**Calculated gap between filled and empty levels and maximum shift of a host atom of point defects in crystals that contain oxygen**

Quantum ESPRESSO 7.5 calculations with PBEsol give the gap between filled and empty levels and maximum shift of a host atom listed here for 8 point defects in crystals that contain oxygen.

```
crystal,crystal structure,defect,gap between filled and empty levels (eV),max. shift of a host atom (Å)
Sr2ZrTiO6,I4/m,"Zr-on-Ti antisite, cell of 40 atoms",2.9,0.2
MgZn5O6,Cm,"O vacancy (site 5 of 6), cell of 35 atoms",1.7,0.3
BPO4,I-4,"B-on-P antisite, cell of 30 atoms",0.9,0.2
LiAlO2,P4_12_12,"Al vacancy, cell of 31 atoms",0.3,0.3
WO3,ReO3 type,"Li interstitial, cell of 33 atoms",0.0,0.0
BaTiO3,cubic perovskite,"Ti vacancy, cell of 34 atoms",0.0,0.2
Ga2InCuO4,P-6m2,"In-on-Cu antisite, cell of 32 atoms",0.0,0.2
ZrMnO3,R-3,"Mn interstitial, cell of 41 atoms",0.0,0.5
```

No clear trend links the gap between filled and empty levels to the maximum shift of a host atom in these crystals.